The table holds calculated Debye temperature, minimum optical phonon frequency and elastic constant C13. It covers 16 crystals of space group I4/mmm that contain platinum. The calculations used PET-OMat-S in UPET.

| crystal | elastic Debye temperature (K) | min. optical phonon at Γ (cm⁻¹) | C13 (GPa) |
|---|---|---|---|
| TaAl2Pt | 185.58 | 56 | 156 |
| Mn4Pt5 | 255.65 | 50 | 116 |
| AlCu3Pt4 | 283.98 | 76 | 172 |
| BaPt2B2 | 292.27 | 64 | 25 |
| MnFe2Pt5 | 302.51 | 71 | 177 |
| MnFe3Pt4 | 306.35 | 67 | 152 |
| AlCuPt2 | 312.42 | 88 | 161 |
| Co4Pt5 | 315.24 | 72 | 148 |
| Cu8Pt | 319.85 | 113 | 132 |
| AlCo2Pt | 325.93 | 142 | 139 |
| Fe4Pt | 335.14 | 107 | 156 |
| Ni2PdPt | 339.64 | 115 | 166 |
| V8Pt | 368.41 | 124 | 151 |
| Co3Pt2Si10 | 375.73 | 56 | 123 |
| PtRu4 | 440.65 | 92 | 194 |
| Fe2NiPt | 451.65 | 156 | 19 |

The Debye temperature is highest for Fe2NiPt, 451.65 K, and lowest for TaAl2Pt, 185.58 K. The minimum optical phonon frequency and the Debye temperature tend to rise together. A higher minimum optical phonon frequency usually comes with a higher Debye temperature.

Not every pair fits. For AlCuPt2 the minimum optical phonon frequency is 88 cm⁻¹ and the Debye temperature is 312.42 K. For Co3Pt2Si10 they are 56 cm⁻¹ and 375.73 K. The Debye temperature of AlCuPt2 is lower, although its minimum optical phonon frequency is higher. For the 4 crystals that contain aluminium, the Debye temperature averages 276.98 K. The remaining crystals average 341.92 K.